We calculated the density, mean nearest-neighbour distance and formation energy of 11 crystals of space group Pmn2_1 with PBE, using VASP 6.6.1, and collected the results in the table. You can get the mean atomic mass from the formula alone, without any calculation of the crystal.

```
crystal	density (g/cm³)	mean nearest-neighbour distance (Å)	formation energy (eV/atom)	mean atomic mass (u)
WGeO4	8.353	1.91	-1.71	53.41
FeNiB2	7.140	1.97	-0.33	34.04
NbMoO4	6.038	1.99	-2.21	42.14
NbWO4	8.099	2.00	-2.19	56.79
BaMgF4	4.236	2.13	-3.51	39.60
NiPdSi2	6.699	2.36	-0.47	55.32
AlInAsP	4.132	2.45	-0.38	61.92
Al2NiPt	9.084	2.51	-0.76	76.93
GaNi2Bi	10.069	2.54	-0.12	99.02
Sc2Ru2SiGe	6.548	2.56	-0.79	65.46
YNbSi2	5.433	2.59	-0.70	59.50
```

As a rule, the higher the mean atomic mass, the larger the mean nearest-neighbour distance, though not without exceptions. An exception is Al2NiPt: its mean atomic mass is higher than that of YNbSi2 (76.93 u against 59.50 u), yet its mean nearest-neighbour distance is smaller (2.51 Å against 2.59 Å).

WGeO4 and BaMgF4 also break the trend. Of the two, WGeO4 has the higher mean atomic mass, 53.41 u compared with 39.60 u, yet its mean nearest-neighbour distance, 1.91 Å, is smaller than that of BaMgF4, 2.13 Å. Among these crystals, WGeO4 has the smallest mean nearest-neighbour distance (1.91 Å) and YNbSi2 the largest (2.59 Å).